This table holds calculated volumes per atom for 10 crystals of space group P6_3/mmc. The method was PBEsol, and the program was VASP. The mean atomic mass was not computed in these runs. It is set by the composition.

```
crystal  volume per atom (Å³)  mean atomic mass (u)
Cs                      108.0                   133
KCl                      37.8                    37
SbS2                     21.6                    62
BBi                      20.4                   110
Ta2Bi                    19.8                   190
NaH                      16.3                    12
TiB                      14.0                    29
CuF                      13.4                    41
AlCu3                    12.0                    54
Cu                       11.3                    64
```

The volume per atom is largest for Cs and smallest for Cu. The two values are 108.0 Å³ and 11.3 Å³. Sorting by mean atomic mass does not sort the volume per atom in any clear way.